## Calculated defect formation energy, maximum gap near the Fermi level and maximum shift of a host atom for point defects in crystals that contain germanium

This table lists the defect formation energy, maximum gap near the Fermi level and maximum shift of a host atom of 14 point defects in crystals that contain germanium. The values were calculated with PBEsol in GPAW 26.7.0.

| crystal | crystal structure | defect | defect formation energy (eV) | max. gap near the Fermi level (eV) | max. shift of a host atom (Å) |
|---|---|---|---|---|---|
| SiGeO4 | P-42_1m | Ge-on-Si antisite, cell of 24 atoms | 3.01 | 2.8 | 0.08 |
| Si3Ge3N8 | Imm2 | O interstitial, cell of 29 atoms | 1.66 | 1.0 | 0.50 |
| SiGe3 | P3m1 | Si-on-Ge antisite (site 3 of 6), cell of 32 atoms | 0.04 | 0.2 | 0.04 |
| Si5Ge3 | P3m1 | Ge-on-Si antisite (site 3 of 5), cell of 32 atoms | -0.10 | 0.2 | 0.04 |
| GeSiC2 | P3m1 | C-on-Si antisite (site 2 of 2), cell of 32 atoms | 4.28 | 1.1 | 0.22 |
| Ge2SeS | Cm | Ge vacancy (site 2 of 2), cell of 35 atoms | 0.61 | 0.2 | 0.23 |
| Ge3Sn3N8 | Imm2 | Ge vacancy (6-fold site), cell of 27 atoms | 5.89 | 0.8 | 0.85 |
| SiGe | Pm | Ge-on-Si antisite (site 4 of 4), cell of 32 atoms | -0.04 | 0.2 | 0.04 |
| Si5Ge | C2/m | Ge vacancy, cell of 23 atoms | 3.06 | 0.4 | 0.80 |
| GeS2 | I-42d | Ge vacancy, cell of 29 atoms | 2.42 | 2.2 | 0.96 |
| SiGe2 | Imma | Li interstitial, cell of 31 atoms | 0.15 | 0.3 | 0.10 |
| HfGe2N4 | R3m | Ge-on-Hf antisite (6-fold site), cell of 28 atoms | 2.89 | 1.1 | 0.12 |
| Ge3SnO8 | Cmmm | Ge vacancy (site 1 of 2), cell of 23 atoms | 11.61 | 1.5 | 0.18 |
| Ge6TeSe5 | Cm | Ge vacancy (site 3 of 4), cell of 35 atoms | 0.68 | 0.3 | 0.22 |

When the maximum gap near the Fermi level is larger, the defect formation energy is usually higher too. The trend does not hold for the Ge vacancy in GeS2 and the Ge vacancy in Ge3Sn3N8. The Ge vacancy in GeS2 has a maximum gap near the Fermi level of 2.2 eV, while the Ge vacancy in Ge3Sn3N8 has 0.8 eV. However, the Ge vacancy in GeS2 has a defect formation energy of 2.42 eV, which is lower than the 5.89 eV of the Ge vacancy in Ge3Sn3N8.